**Calculated minimum optical phonon frequency, transverse speed of sound and Young's modulus of crystals that contain magnesium**

We collect here the minimum optical phonon frequency, transverse speed of sound and Young's modulus of 18 crystals that contain magnesium. LDA calculations in SIESTA 5.4.2 provide every value.

| crystal | structure | min. optical phonon at Γ (cm⁻¹) | transverse speed of sound (km/s) | Young's modulus (GPa) |
|---|---|---|---|---|
| MgTe | wurtzite | 38 | 1.77 | 33 |
| Mg4HfSiO8 | F-43m | 153 | 3.94 | 202 |
| MgBe3O4 | Pm | 213 | 5.44 | 233 |
| Mg4SiSnO8 | F-43m | 162 | 4.38 | 213 |
| MgGa4CdO8 | F-43m | 129 | 3.34 | 178 |
| MgCdHgSe3 | P3m1 | 23 | 1.50 | 37 |
| MgS | wurtzite | 84 | 2.84 | 46 |
| MgCu2SiS4 | I-42m | 79 | 2.89 | 80 |
| MgHgS2 | P6_3mc | 23 | 1.75 | 43 |
| Mg2AsBr | R3m | 42 | 1.75 | 25 |
| MgZnSe2 | P-6m2 | −78 | 2.04 | 51 |
| MgZnSe2 | Pmc2_1 | 47 | 2.11 | 52 |
| Mg2ZnCdO4 | R-3m | 102 | 3.98 | 243 |
| Mg5TeSe4 | I-4m2 | 42 | 2.15 | 44 |
| Ca2MgAsN | P4/mmm | 60 | 4.33 | 154 |
| MgPbSeS | R3m | 81 | 2.38 | 90 |
| Mg3Sb2 | P-3m1 | 76 | 2.23 | 54 |
| MgHgS2 | R3m | 44 | 1.71 | 42 |

A higher transverse speed of sound usually goes with a higher minimum optical phonon frequency, although the trend is not strict. MgZnSe2 (P-6m2) and MgHgS2 (R3m) run against this trend: MgZnSe2 (P-6m2) has the higher transverse speed of sound (2.04 km/s against 1.71 km/s), yet its minimum optical phonon frequency is lower, −78 cm⁻¹ against 44 cm⁻¹. Of the crystals in the table, 5 contain oxygen. Their mean minimum optical phonon frequency is 152 cm⁻¹, against 43 cm⁻¹ for the remainder. MgZnSe2 (P-6m2) has the lowest minimum optical phonon frequency of the set and MgBe3O4 the highest, with −78 cm⁻¹ and 213 cm⁻¹.

We report imaginary phonon frequencies with a minus sign. A negative entry thus signals that the structure, as given, is not stable.